The maximum atomic spin moment and maximum gap near the Fermi level of point defects in crystals that contain yttrium

This step of the workflow collects the maximum atomic spin moment and maximum gap near the Fermi level of 7 point defects in crystals that contain yttrium, each calculated with LAK using VASP. The calculations start from structures that were relaxed earlier with r2SCAN.

| crystal | crystal structure | defect | max. spin moment of an atom (μB) | max. gap near the Fermi level (eV) |
|---|---|---|---|---|
| YNbO4 | C2/c | Y vacancy, cell of 23 atoms | 0.494 | 2.721 |
| LaYAl2O6 | Imm2 | Y vacancy, cell of 39 atoms | 0.419 | 4.747 |
| Y3InN4 | R-3m | Cd-doped, cell of 32 atoms | 0.106 | 1.597 |
| Y3Sc2AlN6 | P3m1 | 5.56% C | 0.301 | 0.480 |
| Y2O3 | P-3m1 | 11.1% N | 0.576 | 2.339 |
| Y2TaNbO8 | C2 | Nb-on-Y antisite (site 2 of 2), cell of 24 atoms | 1.650 | 2.702 |
| Y3ScO6 | R3 | Ba-doped, cell of 30 atoms | 0.206 | 4.826 |

At 4.826 eV, the maximum gap near the Fermi level of Ba-doped Y3ScO6 is the largest in this set, while Y3Sc2AlN6 with 5.56% C has the smallest maximum gap near the Fermi level, 0.480 eV. The values in the table do not show any clear tendency linking the maximum gap near the Fermi level with the maximum atomic spin moment.